We calculated the ionisation energy and electron affinity of 14 films that contain phosphorus. The method was r2SCAN, and the program was the unnamed code. Structural relaxation was done separately, using PBEsol.

| crystal | crystal structure | film | ionisation energy (eV) | electron affinity (eV) |
|---|---|---|---|---|
| In5Sb2P3(100) | I-4m2 | 6.5 Å | 4.83 | 4.6 |
| CaCdGeP2(11-20) | P6_3mc | 7.9 Å | 4.75 | 4.7 |
| Ga5InP6(010) | Cm | 17.5 Å | 5.54 | 4.3 |
| NiP2(001) | Pa-3 | 13.5 Å | 5.01 | 5.0 |
| AlGa4InAs2P4(010) | Cm | 5.9 Å | 5.47 | 5.1 |
| Ga2AsP(110) | I-42d | 13.7 Å | 5.34 | 4.3 |
| AlIn2SbP2(010) | Imm2 | 10.6 Å | 4.83 | 4.2 |
| Ga4SbAsP2(11-20) | R3m | 8.0 Å | 5.18 | 4.0 |
| Al4SbP3(11-20) | R3m | 6.0 Å | 5.26 | 5.2 |
| Al2GaInP4(11-20) | R3m | 9.8 Å | 5.73 | 4.4 |
| AlB2PN2(100) | Imm2 | 5.1 Å | 5.39 | 4.4 |
| In2AsP(11-20) | R3m | 6.3 Å | 5.25 | 4.5 |
| SbPO4(010) | P2_1/m | 14.6 Å | 7.06 | 2.9 |
| ScP(11-20) | P6_3/mmc | 5.5 Å | 4.22 | 4.2 |

No clear trend links the electron affinity to the ionisation energy here. Of all crystals listed, Al4SbP3(11-20) has the largest electron affinity (5.2 eV). SbPO4(010) has the smallest electron affinity (2.9 eV).